Table of surface energy and mean nearest-neighbour distance for films with (100) faces

This table gives the surface energy and mean nearest-neighbour distance of 12 films with (100) faces. All values were calculated with PET-OMAD-S using UPET 0.3.1.

| crystal | crystal structure | film | surface energy (J/m²) | mean nearest-neighbour distance (Å) |
|---|---|---|---|---|
| Al2Cd(100) | I4/mmm | 10.6 Å | 0.82 | 2.8193 |
| Zr3Ga2(100) | P4/mbm | 7.3 Å | 2.01 | 2.6948 |
| Zn4CdS5(100) | I-4m2 | 3.9 Å | 0.40 | 2.2616 |
| Zr5CN4(100) | C2/m | 18.7 Å | 2.86 | 2.2163 |
| Nb2C(100) | Pnma | 10.9 Å | 2.98 | 2.1397 |
| Si5Ge3C2(100) | I-4m2 | 5.4 Å | 1.19 | 2.1034 |
| HfTiN2(100) | P4/nmm | 6.3 Å | 2.85 | 2.0557 |
| HfO2(100) | Pca2_1 | 10.4 Å | 1.48 | 1.9929 |
| ZrHfO4(100) | I-4m2 | 8.0 Å | 1.03 | 1.9843 |
| Mg2SiSnN4(100) | I-4 | 7.1 Å | 2.90 | 1.8550 |
| MgSiN2(100) | Pna2_1 | 10.6 Å | 1.97 | 1.7838 |
| V2O5(100) | Pmmn | 5.3 Å | 0.31 | 1.6657 |

In this table I see no clear relation between the surface energy and the mean nearest-neighbour distance.